**Table of work function, density of states near the Fermi level and mean nearest-neighbour distance for films that contain titanium**

Calculated work function, density of states near the Fermi level and mean nearest-neighbour distance are given for 12 films that contain titanium. The calculations used PBEsol and were run in the unnamed code.

```json
[
  {"crystal": "Ti2BC(010)", "crystal structure": "P2_1/m", "film": "9.1 Å", "work function (eV)": 3.9, "DOS within 0.2 eV of the Fermi level (states/eV per atom)": 0.5, "mean nearest-neighbour distance (Å)": 1.98},
  {"crystal": "TiNbB2(010)", "crystal structure": "Amm2", "film": "6.5 Å", "work function (eV)": 4.0, "DOS within 0.2 eV of the Fermi level (states/eV per atom)": 0.8, "mean nearest-neighbour distance (Å)": 2.03},
  {"crystal": "TiTaC(11-20)", "crystal structure": "P3m1", "film": "6.1 Å", "work function (eV)": 3.4, "DOS within 0.2 eV of the Fermi level (states/eV per atom)": 0.8, "mean nearest-neighbour distance (Å)": 2.06},
  {"crystal": "HfTi2CN2(010)", "crystal structure": "Imm2", "film": "4.3 Å", "work function (eV)": 2.8, "DOS within 0.2 eV of the Fermi level (states/eV per atom)": 0.4, "mean nearest-neighbour distance (Å)": 2.08},
  {"crystal": "TiC(001)", "crystal structure": "rock salt", "film": "17.2 Å", "work function (eV)": 4.6, "DOS within 0.2 eV of the Fermi level (states/eV per atom)": 0.1, "mean nearest-neighbour distance (Å)": 2.11},
  {"crystal": "TiTaSi4(010)", "crystal structure": "Amm2", "film": "3.5 Å", "work function (eV)": 4.7, "DOS within 0.2 eV of the Fermi level (states/eV per atom)": 1.0, "mean nearest-neighbour distance (Å)": 2.47},
  {"crystal": "HfTiSi2(100)", "crystal structure": "Pmn2_1", "film": "7.4 Å", "work function (eV)": 3.8, "DOS within 0.2 eV of the Fermi level (states/eV per atom)": 0.6, "mean nearest-neighbour distance (Å)": 2.48},
  {"crystal": "TiAlCu2(110)", "crystal structure": "Heusler", "film": "6.3 Å", "work function (eV)": 4.6, "DOS within 0.2 eV of the Fermi level (states/eV per atom)": 0.8, "mean nearest-neighbour distance (Å)": 2.55},
  {"crystal": "Ti2Pd(101)", "crystal structure": "I4/mmm", "film": "5.9 Å", "work function (eV)": 3.6, "DOS within 0.2 eV of the Fermi level (states/eV per atom)": 1.3, "mean nearest-neighbour distance (Å)": 2.66},
  {"crystal": "TiAl2(100)", "crystal structure": "Cmmm", "film": "3.9 Å", "work function (eV)": 4.2, "DOS within 0.2 eV of the Fermi level (states/eV per atom)": 0.8, "mean nearest-neighbour distance (Å)": 2.75},
  {"crystal": "TiSb2(101)", "crystal structure": "I4/mcm", "film": "4.3 Å", "work function (eV)": 4.5, "DOS within 0.2 eV of the Fermi level (states/eV per atom)": 0.9, "mean nearest-neighbour distance (Å)": 2.77},
  {"crystal": "HfTi(010)", "crystal structure": "Cm", "film": "7.6 Å", "work function (eV)": 3.3, "DOS within 0.2 eV of the Fermi level (states/eV per atom)": 1.1, "mean nearest-neighbour distance (Å)": 2.82}
]
```

Of the crystals listed, TiTaSi4(010) has the largest work function, at 4.7 eV, and HfTi2CN2(010) the smallest, at 2.8 eV. No clear dependence of the work function on the mean nearest-neighbour distance can be read from the table. A similar mean nearest-neighbour distance does not imply a similar work function: HfTi2CN2(010) and TiC(001) have mean nearest-neighbour distances of 2.08 Å and 2.11 Å, but work functions of 2.8 eV and 4.6 eV. Splitting the table by whether the crystals contain hafnium gives mean work functions of 3.3 eV for those 3 crystals and 4.2 eV for the others.